# Calculated mean nearest-neighbour distance and effective hole mass of crystals that contain bromine

I ran r2SCAN+rVV10 calculations in the unnamed plane-wave code for 8 crystals that contain bromine, and the table gives the resulting mean nearest-neighbour distance and effective hole mass.

| crystal | structure | mean nearest-neighbour distance (Å) | hole mass (mₑ) |
|---|---|---|---|
| LiBiBr2Cl2 | Cmmm | 2.69 | 0.730 |
| Sn3I5Br | P3m1 | 3.14 | 1.344 |
| Ca5Br8Cl2 | P4/n | 2.91 | 2.644 |
| ScPbPBr2 | P-6m2 | 2.83 | 1.299 |
| SrSnBr4 | P4/nmm | 2.94 | 1.047 |
| RbKAl2Br8 | Cmmm | 2.69 | 2.444 |
| Cs2MgPbBr6 | Pmm2 | 2.94 | 0.220 |
| ScPbAsBr2 | P-6m2 | 2.86 | 1.168 |

I see no clear relation between the effective hole mass and the mean nearest-neighbour distance in this table.